Band gap and electron affinity across films that contain tellurium

For 16 films that contain tellurium I calculated the band gap and electron affinity with HSE06@PBE, using GPAW 26.7.0, and collected the results in the table below. The crystal structures were relaxed beforehand with PBEsol, not with the method used for these values.

| crystal | crystal structure | film | band gap (eV) | electron affinity (eV) |
|---|---|---|---|---|
| ZnTe(10-10) | P6_3mc | 11.1 Å | 2.172 | 3.401 |
| Zn2HgTe3(11-20) | P3m1 | 4.4 Å | 2.660 | 3.045 |
| SnPbTeSe(11-20) | R3m | 4.4 Å | 1.512 | 3.400 |
| Mg3Te2Se(110) | – | 12 Å, Se at the surface | 1.317 | 3.696 |
| Cd3Te2Se(100) | I-4m2 | 6.8 Å | 2.066 | 3.646 |
| CdTe(11-20) | wurtzite | 9.2 Å | 2.370 | 3.447 |
| IrSbTe(100) | Pca2_1 | 6.4 Å | 0.790 | 4.378 |
| MgCd2Te3(010) | Imm2 | 6.9 Å | 2.496 | 3.484 |
| Ga4TeSe5(010) | – | 12 Å, Te at the surface | 1.906 | 3.735 |
| Ta3In3Te4O8(001) | – | 8 Å, Te at the surface | 0.707 | 4.287 |
| ZnCdHgTe3(100) | Imm2 | 6.7 Å | 1.874 | 3.581 |
| Ge2SnTe2Se(11-20) | P3m1 | 4.2 Å | 0.926 | 3.771 |
| Mg5Zn5Te4Se6(11-20) | – | 10 Å, Te at the surface | 3.146 | 3.165 |
| Zn2Cd2Te3S(11-20) | – | 9 Å, S at the surface | 2.152 | 3.727 |
| Mg3TeSeS(11-20) | P3m1 | 6.4 Å | 3.146 | 2.981 |
| CsInTe3(010) | P2_1/c | 6.6 Å | 2.417 | 2.550 |

As a rough rule, crystals with a larger electron affinity here tend to have a smaller band gap, though not in every case. Zn2Cd2Te3S(11-20) and SnPbTeSe(11-20) go against the trend. The electron affinity is larger for Zn2Cd2Te3S(11-20) (3.727 eV versus 3.400 eV), but the band gap of Zn2Cd2Te3S(11-20) (2.152 eV) is larger than that of SnPbTeSe(11-20) (1.512 eV). Another exception: Mg5Zn5Te4Se6(11-20) has a larger electron affinity than CsInTe3(010) (3.165 eV against 2.550 eV), but its band gap is larger, 3.146 eV compared with 2.417 eV. Splitting the table helps here: 4 crystals contain magnesium, with a mean band gap of 2.526 eV, while the others average 1.796 eV. Compare Ga4TeSe5(010) and Ge2SnTe2Se(11-20). Their electron affinity is almost equal, 3.735 eV and 3.771 eV, while the band gap is 1.906 eV for Ga4TeSe5(010) and 0.926 eV for Ge2SnTe2Se(11-20).